The table below lists the change in volume per atom and distance to the site's neighbours of 11 point defects in crystals that contain copper, calculated with PBEsol in GPAW.

```
crystal,crystal structure,defect,change in volume (%),mean distance to neighbours (Å)
AlCu,WC type,"Co-doped, cell of 36 atoms",-0.8,2.6392
Al2CuO4,spinel,"Au-doped, cell of 28 atoms",3.2,2.1095
CuPt,R-3m,25% Ag,4.3,2.7080
Cu2HgGeS4,I-42m,10% Cd,2.6,2.5121
TiAl4Cu,I4/mmm,25% Ge,-2.5,2.6393
Ti2CuS4,spinel,12.5% As,1.8,2.4594
Ti2Cu,I4/mmm,11.1% Au,1.5,2.7831
BaCu2S2,I4/mmm,"Rb-doped, cell of 25 atoms",0.5,3.2715
Cu2O,Pn-3m,25% N,-1.0,1.8082
CuS2,Pa-3,12.5% Se,2.5,2.1869
ZrCuSi2,P4/nmm,25% Hf,-0.4,2.8321
```

The change in volume per atom was largest for CuPt with 25% Ag (4.3 %) and smallest for TiAl4Cu with 25% Ge (-2.5 %). Across these crystals, the change in volume per atom gave no useful indication of the distance to the site's neighbours.